I calculated the work function and surface energy of 18 films with (100) faces with PBEsol, using Quantum ESPRESSO, and collect the results in the table below.

```
crystal        crystal structure    film  work function (eV)  surface energy (J/m²)
TaNbTe8(100)                P422   6.5 Å               4.628                  0.172
In(100)                   I4/mmm  10.1 Å               3.874                  0.510
Sn(100)                   I4/mmm   9.9 Å               4.247                  0.532
BaNiS2(100)               P4/nmm   6.5 Å               3.960                  0.731
CaGeBP(100)               P4/nmm   6.0 Å               4.099                  0.829
BaAl4(100)                I4/mmm   6.8 Å               3.677                  0.942
LaPd2Sb2(100)             P4/nmm   6.9 Å               4.113                  0.945
PtGe(100)                   Pnma  11.5 Å               4.853                  1.548
TiSi(100)                   Cmmm   7.2 Å               3.964                  1.762
Hf4N3(100)                I4/mmm   4.5 Å               2.688                  1.773
RuS2(100)                   Pnnm   4.5 Å               4.950                  2.125
GaRu2P(100)                 P2_1   9.4 Å               4.678                  2.259
Hf3Ge2(100)               P4/mbm  14.2 Å               3.968                  2.368
Ti2N(100)                 rutile  12.3 Å               3.344                  3.118
NbMo(100)                   Cmmm   8.0 Å               3.840                  3.290
TiW2(100)                   Fmmm   4.7 Å               3.722                  3.341
Sc4InN5(100)                C2/m   4.6 Å               3.670                  3.359
Mn2AlB2(100)                Cmmm   7.2 Å               4.608                  3.536
```

Across this set, the surface energy does not follow the work function in any clear way. The 3 crystals that contain nitrogen have a mean work function of 3.234 eV, compared with 4.212 eV for the remaining ones.